# Results for crystals of space group P4/mmm: volume per atom and density

The table lists volume per atom and density for 7 crystals of space group P4/mmm, calculated with BLYP in VASP. The formula alone fixes the mean atomic mass, so no calculation enters that column.

| crystal | volume per atom (Å³) | density (g/cm³) | mean atomic mass (u) |
|---|---|---|---|
| FePt | 14.8 | 14.05 | 125 |
| NbRh | 16.6 | 9.81 | 98 |
| TiAs | 20.3 | 5.02 | 61 |
| ZrB | 18.2 | 4.65 | 51 |
| Al2Cu | 17.2 | 3.79 | 39 |
| TiO | 17.5 | 3.03 | 32 |
| MgSi | 18.5 | 2.35 | 26 |

Ranked by mean atomic mass or by density, the crystals line up identically. Of all entries, FePt has the highest density, 14.05 g/cm³, and MgSi the lowest, 2.35 g/cm³.